Calculated Fermi velocities of crystals that contain tungsten

The table below lists the Fermi velocities of 10 crystals that contain tungsten, as calculated with AM05 in Quantum ESPRESSO. Relaxation of the crystal structures had been carried out with r2SCAN in advance. The mean atomic mass is included for reference. It is obtained from the formula, not from the calculations.

```
crystal   structure  mean Fermi velocity (×10⁵ m/s)  mean atomic mass (u)
WMo2      CdI2 type                            7.49                125.25
TaWN2          Imm2                            5.54                 98.20
NbWC2          Pmm2                            3.61                 75.19
TiWC2          Pmm2                            2.65                 63.93
TaW3     Cu3Au type                            3.68                183.12
TaWC2          Pmm2                            3.65                 97.20
AlCoCuW        P4mm                            3.62                 83.33
CoPdPtW        Pmmm                            2.29                136.07
WSiC2         P-4m2                            4.00                 58.99
VWC2           Pmm2                            2.97                 64.70
```

The Fermi velocity ranges from 2.29 ×10⁵ m/s for CoPdPtW to 7.49 ×10⁵ m/s for WMo2. No clear relation between the Fermi velocity and the mean atomic mass is seen in this table. Although the Fermi velocity of TaW3 (3.68 ×10⁵ m/s) is close to that of TaWC2 (3.65 ×10⁵ m/s), their mean atomic mass differs clearly: 183.12 u against 97.20 u.